Calculated with PET-OMAD-S in UPET: transverse speed of sound, mean nearest-neighbour distance, elastic constant C13 and formation energy of 9 crystals of space group P31m.

```
crystal        transverse speed of sound (km/s)  mean nearest-neighbour distance (Å)  C13 (GPa)  formation energy (eV/atom)
GaIn5As6                                    2.1                                 2.56         30                     -0.2088
Ca6Bi3Br2Cl                                 1.3                                 2.94         19                     -1.3356
GaIn5N6                                     2.9                                 2.07         84                     -0.1018
Zn3Hg3TeSe2S3                               1.7                                 2.42         39                     -0.4079
GaIn5P6                                     2.6                                 2.47         37                     -0.2277
TaNbCN                                      3.8                                 2.23        161                     -0.8506
HfTaN                                       2.8                                 2.18        150                     -1.2624
Ca6Sb3Br2Cl                                 1.6                                 2.92         20                     -1.4474
Ga6PN5                                      4.0                                 1.98         72                     -0.4760
```

Crystals with a larger mean nearest-neighbour distance mostly have a lower elastic constant C13. The tendency does not always hold. For TaNbCN, the mean nearest-neighbour distance is larger than for Ga6PN5 (2.23 Å against 1.98 Å), and still its elastic constant C13 is higher (161 GPa against 72 GPa).

Such calculations leave open whether all of these crystals can be made. Some of them exist only on paper.